Using Quantum ESPRESSO at the PBE level, we calculated the mean nearest-neighbour distance and work function of 11 films that contain silver. The values are listed below.

```
crystal           crystal structure                     film  mean nearest-neighbour distance (Å)  work function (eV)
Ag3Ir2(001)                       –  10 Å, Ir at the surface                                2.858                 5.6
AgAu(11-20)                 WC type                    7.3 Å                                2.814                 4.7
LaCuAg(11-20)                 P-6m2                    6.9 Å                                2.786                 3.4
La3Ga4Ag2(10-11)                  –   9 Å, Ag at the surface                                2.780                 3.4
In3NiAg(11-20)                 P3m1                    7.0 Å                                2.715                 4.2
BaAgRhAs2(100)                I-4m2                    6.7 Å                                2.660                 3.5
Zn3Ag2(10-10)                     –  12 Å, Ag at the surface                                2.656                 4.7
MnGaNiAg(110)                  P4mm                    8.1 Å                                2.523                 4.4
NaAgO(110)             half-Heusler                   10.1 Å                                2.268                 3.6
Ag2PdO2(010)                   Immm                    9.1 Å                                2.160                 5.1
Ti3AgO2(10-10)                    –  10 Å, Ag at the surface                                2.104                 3.6
```

In this table there is no clear relation between the mean nearest-neighbour distance and the work function.